**Minimum direct gap and ionisation energy of films that contain zinc**

This table lists the minimum direct gap and ionisation energy of 7 films that contain zinc. We calculate all values with WC in GPAW. All structures use geometries that PBE relaxed beforehand.

```
crystal          crystal structure    film  minimum direct gap (eV)  ionisation energy (eV)
ZnS(10-10)                wurtzite   6.7 Å                      2.3                     6.1
Zn2SeS(11-20)                  R3m   5.9 Å                      2.2                     5.9
MgZnO2(11-20)                  R3m   8.2 Å                      2.0                     5.6
MgZn2CdTe4(010)                 Cm  11.2 Å                      1.6                     5.4
ZnTe(110)              zinc blende  13.1 Å                      1.5                     5.2
ZnSe2(110)                    Pa-3   4.5 Å                      1.2                     5.2
ZnBi2O6(001)              P4_2/mnm   5.0 Å                      0.6                     6.4
```

Across these crystals, the ionisation energy and the minimum direct gap do not relate in any obvious pattern. The minimum direct gap ranges from 0.6 eV for ZnBi2O6(001) to 2.3 eV for ZnS(10-10).